Calculated effective hole mass and effective electron mass of crystals of three elements

The table below gives the effective hole mass and effective electron mass of 12 crystals of three elements, calculated with r2SCAN+D3(BJ) in VASP 6.6.1. All crystal structures were relaxed beforehand with PBEsol. Mean atomic masses are taken from the formulae and do not come from the calculations.

| crystal | structure | mean atomic mass (u) | hole mass (mₑ) | electron mass (mₑ) |
|---|---|---|---|---|
| Li4SiO4 | Cmcm | 13.3 | 2.7 | 0.613 |
| Li4GeO4 | Cmcm | 18.3 | 2.0 | 0.574 |
| Li4SnO4 | Cmcm | 23.4 | 1.6 | 0.527 |
| Li2AgCl3 | Immm | 38.0 | 1.3 | 0.463 |
| Al6GaN7 | R3m | 23.5 | 0.7 | 0.385 |
| Al5As3P2 | R3m | 42.2 | 0.3 | 0.330 |
| AlInO3 | Cm | 38.0 | 2.8 | 0.297 |
| Mg3Te2S | P-3m1 | 60.0 | 0.4 | 0.266 |
| Zn2AsI | R3m | 83.1 | 0.2 | 0.152 |
| Al2SbAs | F-43m | 62.7 | 0.2 | 0.138 |
| GaInN2 | Cm | 53.1 | 0.3 | 0.097 |
| Ga5As4P | R3m | 67.9 | 0.1 | 0.077 |

The values of effective electron mass span the interval between Ga5As4P, with 0.077 mₑ, and Li4SiO4, with 0.613 mₑ. Where the mean atomic mass is higher, the effective electron mass is generally smaller. One departure from the tendency involves Zn2AsI and GaInN2. Although Zn2AsI has the higher mean atomic mass of the two, at 83.1 u against 53.1 u, its effective electron mass of 0.152 mₑ is larger than the 0.097 mₑ of GaInN2. The effective electron mass drops with every step down the group, as the series Li4SiO4 0.613 mₑ, Li4GeO4 0.574 mₑ, Li4SnO4 0.527 mₑ shows. The mean effective electron mass is 0.544 mₑ for the 4 crystals that contain lithium and 0.218 mₑ for the remainder.